### Computed band gaps, crystals that contain sulfur

I used VASP 6.6.1 with HSEsol to calculate the band gaps of the 9 crystals that contain sulfur in this table. Before these calculations I had relaxed all crystal structures with r2SCAN+rVV10. Unlike the other columns, the mean atomic mass follows directly from the formula.

```
crystal    structure  mean atomic mass (u)  band gap (eV)
ZrHfTe2S2       P2/m                 98.17            0.0
HfSeS             Pm                 96.51            1.1
PtS2       CdI2 type                 86.40            1.1
HfPtS4          P2/m                 83.64            1.4
Cr2SI2O         Pmm2                 67.64            1.4
MnSb2S4         C2/m                 60.96            1.6
AlAgSb2S5       P3m1                 59.85            0.0
NiPS3           C2/m                 37.17            2.7
Cr2SCl2O        Pmm2                 37.16            2.3
```

Sorting by band gap roughly reverses the order by mean atomic mass, since larger band gaps tend to come with lower mean atomic masses. I note HfPtS4 against AlAgSb2S5 as an exception: the band gap is 1.4 eV vs. 0.0 eV, so the band gap of HfPtS4 is larger, while its mean atomic mass, 83.64 u, is higher than the 59.85 u I get for AlAgSb2S5.